**The mean nearest-neighbour distance and density of crystals with the cubic perovskite structure**

This table collects calculated mean nearest-neighbour distance and density for 11 crystals with the cubic perovskite structure. The calculations were carried out in UPET with PET-MAD-S 1.6. The mean atomic mass was not calculated but simply worked out from each formula.

```
crystal,mean nearest-neighbour distance (Å),density (g/cm³),mean atomic mass (u)
BaSnO3,2.2363,7.16,60.81
MgSnO3,2.1547,5.03,38.20
RbHgH3,2.2380,6.80,57.82
CaTlBr3,3.0472,4.51,96.83
SrSnS3,2.7014,4.04,60.50
KWO3,2.1276,7.41,54.19
NaHgBr3,2.9873,4.58,92.66
BaZrS3,2.7230,4.24,64.95
CaSnO3,2.1757,5.29,41.36
SrSnO3,2.1989,6.30,50.87
AgHgH3,2.0955,8.92,62.30
```

Broadly speaking, the density falls as the mean nearest-neighbour distance rises, though there are some exceptions. One exception concerns BaSnO3 and MgSnO3. The mean nearest-neighbour distance is larger for BaSnO3 (2.2363 Å) than for MgSnO3 (2.1547 Å), while the density of BaSnO3, at 7.16 g/cm³, is higher than that of MgSnO3, at 5.03 g/cm³. A further exception is found with RbHgH3 and CaSnO3. Here RbHgH3 has the larger mean nearest-neighbour distance (2.2380 Å against 2.1757 Å), yet its density is higher than that of CaSnO3 (6.80 g/cm³ against 5.29 g/cm³). The series MgSnO3 2.1547 Å, CaSnO3 2.1757 Å, SrSnO3 2.1989 Å, BaSnO3 2.2363 Å replaces one element by the next one down the same group, and the mean nearest-neighbour distance increases every time.